Results for point defects in crystals that contain niobium, density of states near the Fermi level and distance to the site's neighbours

This table covers 8 point defects in crystals that contain niobium. For each, the density of states near the Fermi level and distance to the site's neighbours were computed with r2SCAN. VASP was used.

| crystal | crystal structure | defect | DOS within 0.4 eV of the Fermi level (states/eV per atom) | mean distance to neighbours (Å) |
|---|---|---|---|---|
| Ta2NbSi6 | C222 | 16.7% Al | 0.243 | 2.8705 |
| ZrNbC2 | R-3m | 14.3% Sc | 0.285 | 2.3290 |
| NbSiC2 | Pm | 10% Ta | 0.293 | 2.1505 |
| Ti5NbC3N3 | Cm | 16.7% Se | 0.325 | 2.4479 |
| TiNbMo2N4 | P2/m | 12.5% W | 0.326 | 2.1745 |
| TaNbN2 | P-3m1 | 12.5% S | 0.329 | 2.3721 |
| NbIr3 | Cu3Au type | 8.33% Co | 0.408 | 2.7180 |
| Nb2SnC | P6_3/mmc | 25% O | 0.476 | 2.1597 |

A clear link between density of states near the Fermi level and distance to the site's neighbours is not seen here. The density of states near the Fermi level ranges from 0.243 states/eV per atom for Ta2NbSi6 with 16.7% Al to 0.476 states/eV per atom for Nb2SnC with 25% O.